Films that contain titanium: electron affinity, ionisation energy and minimum direct gap

In this exercise we work with 9 films that contain titanium, whose electron affinity, ionisation energy and minimum direct gap were computed at the LDA level in Quantum ESPRESSO. The crystal structures used here had previously been relaxed with PBEsol.

```
crystal            crystal structure                    film  electron affinity (eV)  ionisation energy (eV)  minimum direct gap (eV)
ZrTiO4(010)                   P2_1/m                   7.2 Å                    4.18                   7.369                      3.3
HfTiO4(010)                 P2_12_12                  10.1 Å                    4.25                   7.085                      2.8
SrTiO3(100)                   I4/mcm                  11.0 Å                    4.11                   6.621                      2.5
TiO2(001)                   I4_1/amd                   4.8 Å                    4.70                   6.487                      2.1
MgTiO3(0001)                       –  9 Å, Mg at the surface                    2.73                   6.330                      3.6
TiSnS4(110)                        –   8 Å, S at the surface                    5.75                   6.280                      0.5
Ti3Sn3Se2S10(110)                  –  8 Å, Se at the surface                    5.76                   6.267                      0.5
TiSiC2(11-20)                 P6_3mc                   8.1 Å                    3.99                   4.586                      0.6
BaTiSe3(11-20)                  P3m1                   9.0 Å                    3.39                   4.174                      0.9
```

Splitting the table helps. For the 5 crystals that contain oxygen, the mean minimum direct gap is 2.9 eV, and for the remaining ones it is 0.6 eV. Minimum direct gap and ionisation energy tend to move together here, a larger minimum direct gap mostly coming with a higher ionisation energy. Against the tendency, BaTiSe3(11-20) combines a larger minimum direct gap than TiSnS4(110) (0.9 eV against 0.5 eV) with an ionisation energy that is lower (4.174 eV against 6.280 eV). We find a further exception in MgTiO3(0001) and HfTiO4(010). Although MgTiO3(0001) has the larger minimum direct gap of the two, 3.6 eV compared with 2.8 eV, its ionisation energy (6.330 eV) is lower than that of HfTiO4(010) (7.085 eV).